Here are 13 crystals that contain germanium, each with its elastic constant C11 and transverse speed of sound. The numbers come from calculations with SevenNet-l3i5, run in SevenNet.

```
crystal	structure	C11 (GPa)	transverse speed of sound (km/s)
Si4GeC5	I-4	333.06	5.80
Cd2GeSnO6	R3	293.24	3.13
MgZnSiGeP4	I-4	97.00	3.06
Mo2GeC	P-6m2	288.51	2.77
TiWGe	I4mm	248.77	2.56
HfGeS4	I4_1/a	147.48	2.41
Hf3Co3Si2Ge	P-6	236.82	2.37
Sr6SiGeO2	P4/mmm	73.82	2.36
Zr6NiGe2	P-62m	178.65	2.29
GeSnSe2	P4/mmm	89.01	2.24
Ge3Sn	P-4m2	81.78	1.88
GeSn	wurtzite	74.71	1.74
Ge3Pb	P-4m2	66.18	1.48
```

Look down the table, and a pattern appears. A higher elastic constant C11 generally goes with a higher transverse speed of sound. Hf3Co3Si2Ge and MgZnSiGeP4 go against this tendency. Hf3Co3Si2Ge has the higher elastic constant C11, 236.82 GPa against 97.00 GPa. Yet its transverse speed of sound is lower, 2.37 km/s against 3.06 km/s. On average, the transverse speed of sound is 3.40 km/s for the 4 crystals that contain silicon. For the rest, it is 2.28 km/s. Of all the crystals here, Si4GeC5 has the highest transverse speed of sound, at 5.80 km/s. Ge3Pb has the lowest, at 1.48 km/s.